Crystals that contain zinc, band gaps

The table lists the band gaps of 17 crystals that contain zinc, calculated with HSE06@PBE in GPAW. The structures used here are those relaxed with r2SCAN. The mean atomic mass comes from the formula alone, not from the calculations.

| crystal | structure | band gap (eV) | mean atomic mass (u) |
|---|---|---|---|
| ZnBe2H6 | C222 | 6.56 | 10 |
| Zn2PHO5 | P-1 | 5.37 | 27 |
| MgZnO2 | Pmc2_1 | 3.89 | 30 |
| Zn3Al2N4 | C2/c | 2.46 | 34 |
| Zn2AlGa3O8 | R-3m | 4.66 | 35 |
| MgZnIn4O8 | F-43m | 3.14 | 48 |
| ZnS | wurtzite | 3.38 | 49 |
| ZnAg2O4 | I4_1/a | 2.08 | 49 |
| Mg3Zn2Cd3S8 | C2/m | 1.71 | 50 |
| SrCaZn4P4 | C2/m | 1.56 | 51 |
| Zn6TeS5 | C2 | 2.68 | 57 |
| Mg2ZnCd2Se2S3 | Cm | 2.43 | 59 |
| LiZnSb | P6_3mc | 1.00 | 65 |
| Zn3Cd3TeS5 | P3m1 | 1.01 | 68 |
| Mg2Zn3CdTe2Se4 | Cm | 1.55 | 77 |
| Zn6Te4SeS | C222 | 1.90 | 84 |
| ZnHgSnTe3 | Cm | 1.15 | 128 |

The band gap ranges from 1.00 eV for LiZnSb to 6.56 eV for ZnBe2H6. In most cases, a crystal whose band gap is larger has a lower mean atomic mass. An exception: ZnS, with a larger band gap than Zn3Al2N4 (3.38 eV against 2.46 eV), has a mean atomic mass of 49 u, which is higher than the 34 u of Zn3Al2N4.